### Crystals of space group P4/nmm: density of states near the Fermi level and Fermi velocity

The following table contains the density of states near the Fermi level and Fermi velocity of 7 crystals of space group P4/nmm. All values are calculated, using PBE in Quantum ESPRESSO 7.5. Structural relaxation was carried out separately, with r2SCAN, before the present calculations.

<table>
<tr><th>crystal</th><th>DOS within 0.2 eV of the Fermi level (states/eV per atom)</th><th>mean Fermi velocity (×10⁵ m/s)</th></tr>
<tr><td>TiCu</td><td>0.6</td><td>3.80</td></tr>
<tr><td>LiZr</td><td>0.7</td><td>2.58</td></tr>
<tr><td>ZrCu</td><td>0.6</td><td>4.82</td></tr>
<tr><td>ZrTl</td><td>1.2</td><td>3.07</td></tr>
<tr><td>CuMo</td><td>0.6</td><td>4.11</td></tr>
<tr><td>CuW</td><td>0.6</td><td>4.09</td></tr>
<tr><td>ZrAg</td><td>0.6</td><td>4.64</td></tr>
</table>

The highest Fermi velocity in the table belongs to ZrCu, at 4.82 ×10⁵ m/s. The lowest belongs to LiZr, at 2.58 ×10⁵ m/s. Crystals with a higher Fermi velocity tend to have a lower density of states near the Fermi level. ZrTl and LiZr run against this tendency. ZrTl has the higher Fermi velocity of the two (3.07 ×10⁵ m/s against 2.58 ×10⁵ m/s), yet its density of states near the Fermi level is higher (1.2 states/eV per atom against 0.7 states/eV per atom).